The table lists density, band gap and lattice parameter a for 8 crystals of space group Fm-3m that contain chlorine, calculated with TPSS in VASP. Mean atomic mass is not a calculated result. It follows from the formula.

| crystal | density (g/cm³) | band gap (eV) | mean atomic mass (u) | a (Å) |
|---|---|---|---|---|
| Cs2CdHgCl6 | 4.285 | 0.679 | 79 | 10.706 |
| Cs2PtCl6 | 3.687 | 2.274 | 75 | 10.666 |
| Cs2HfCl6 | 3.415 | 4.425 | 73 | 10.852 |
| Rb2AgBiCl6 | 3.638 | 1.918 | 70 | 10.854 |
| Rb2AgSbCl6 | 3.288 | 1.433 | 61 | 10.740 |
| Cs2GeCl6 | 3.063 | 2.525 | 61 | 10.612 |
| K2PtCl6 | 3.141 | 2.065 | 54 | 10.092 |
| Na2SnCl6 | 2.497 | 2.644 | 42 | 10.013 |

A higher density generally goes with a higher mean atomic mass here, though not in every case. Compare Rb2AgBiCl6 and Cs2HfCl6. Rb2AgBiCl6 has a higher density (3.638 g/cm³ vs 3.415 g/cm³), but its mean atomic mass is lower: 70 u vs 73 u. The lower density of Cs2HfCl6 comes from a larger volume per atom (35.50 Å³, against 31.97 Å³ for Rb2AgBiCl6), which more than makes up for its heavier atoms. The highest density belongs to Cs2CdHgCl6 (4.285 g/cm³), the lowest density to Na2SnCl6 (2.497 g/cm³).